**Computed shear modulus and elastic constant C13 for a set of crystals of space group P-62m**

The table lists the shear modulus and elastic constant C13 of 9 crystals of space group P-62m, calculated with SevenNet-0 in SevenNet.

| crystal | shear modulus (GPa) | C13 (GPa) |
|---|---|---|
| TaNbN2 | 151.8 | 214.0 |
| Hf3Co3Si2Ge | 53.5 | 143.6 |
| Ni6Si2Ge | 43.0 | 164.6 |
| CaCuSi | 29.2 | 63.2 |
| ThAlRh | 16.9 | 115.1 |
| LiHf5 | 15.0 | 88.1 |
| Zr6Ga2Ag | 11.1 | 96.5 |
| K5NaTe3 | 7.4 | 5.1 |
| BaLiBi | 4.9 | 21.9 |

- Where the shear modulus is higher, the elastic constant C13 is mostly higher too.
- Compare CaCuSi and Zr6Ga2Ag. The shear modulus is higher for CaCuSi (29.2 GPa) than for Zr6Ga2Ag (11.1 GPa), while the elastic constant C13 is lower for CaCuSi (63.2 GPa) than for Zr6Ga2Ag (96.5 GPa).
- TaNbN2 shows the highest shear modulus of the set, 151.8 GPa, and BaLiBi the lowest, 4.9 GPa.